Films with (010) faces and their work function and density of states near the Fermi level

Listed here are 6 films with (010) faces together with their work function and density of states near the Fermi level, each value having been calculated at the PBE level in CP2K 2026.2. The underlying structures are those obtained from an earlier relaxation with PBEsol.

| crystal | crystal structure | film | work function (eV) | DOS within 0.2 eV of the Fermi level (states/eV per atom) |
|---|---|---|---|---|
| PtIr(010) | Pmmn | 7.7 Å | 5.595 | 1.35 |
| ZrHfC2(010) | Pmmn | 7.0 Å | 3.890 | 0.17 |
| Ni2Si(010) | Pnma | 7.4 Å | 5.037 | 0.57 |
| RhIrO4(010) | Cmmm | 12.7 Å | 6.183 | 0.63 |
| NiCu5(010) | C2/m | 15.1 Å | 4.532 | 0.45 |
| TiSi(010) | Cmmm | 4.1 Å | 3.687 | 0.51 |

As a rule, those crystals whose work function is larger also have a density of states near the Fermi level that is higher. Not every pair follows the trend. ZrHfC2(010), whose work function is larger than that of TiSi(010) (3.890 eV versus 3.687 eV), has a density of states near the Fermi level of 0.17 states/eV per atom, which is lower than the 0.51 states/eV per atom found for TiSi(010). The work function ranges from 3.687 eV for TiSi(010) to 6.183 eV for RhIrO4(010).